### Table of distance to the site's neighbours and change in volume per atom for point defects in crystals that contain gallium

Calculations with GFN1-xTB in tblite were carried out for 11 point defects in crystals that contain gallium, and the resulting distance to the site's neighbours and change in volume per atom are collected in the table.

```
crystal      crystal structure                                                              defect  mean distance to neighbours (Å)  change in volume (%)
GaAlP2                      Cm                                                            16.7% Sn                            2.646                  5.06
Al5GaAs3P3                P3m1                                          Pb-doped, cell of 48 atoms                            2.732                  2.46
Ga5As3P2                   R3m                                          Se-doped, cell of 30 atoms                            2.594                  1.60
AlGa5As4P2                Pmm2                                          Ge-doped, cell of 24 atoms                            2.550                  0.81
Al5GaAs3P2N                 Cm                                          Sb-doped, cell of 36 atoms                            2.554                  0.76
Ga3InP4                    R3m  Hg-doped, +3% biaxial strain in the (0001) plane, cell of 32 atoms                            2.579                  0.63
AlGaIn3P5                  R3m                                          Hg-doped, cell of 40 atoms                            2.623                  0.58
GaInP2                   P-4m2                                          Cd-doped, cell of 32 atoms                            2.629                  0.53
GaAl3As4                    Pm                                          Si-doped, cell of 32 atoms                            2.355                  0.25
AlGa2In3P6                P3m1                                          Si-doped, cell of 36 atoms                            2.298                 −0.11
Ga3InAs4                  Amm2                                          Zn-doped, cell of 32 atoms                            2.507                 −0.20
```

On the whole, change in volume per atom increases along with distance to the site's neighbours: where the distance to the site's neighbours is larger, the change in volume per atom is usually larger too. A counterexample is given by Cd-doped GaInP2 and Ge-doped AlGa5As4P2. Although Cd-doped GaInP2 has the larger distance to the site's neighbours (2.629 Å against 2.550 Å), a smaller change in volume per atom is obtained for it (0.53 % against 0.81 %). This is also observed for Hg-doped AlGaIn3P5 and Sb-doped Al5GaAs3P2N. Here, Hg-doped AlGaIn3P5 is found to have the larger distance to the site's neighbours of the two (2.623 Å, against 2.554 Å for Sb-doped Al5GaAs3P2N), but a change in volume per atom of 0.58 %, which is smaller than the 0.76 % of Sb-doped Al5GaAs3P2N. Of the crystals listed, 5 contain indium. Their mean change in volume per atom is 0.29 %, against 1.82 % for the remainder.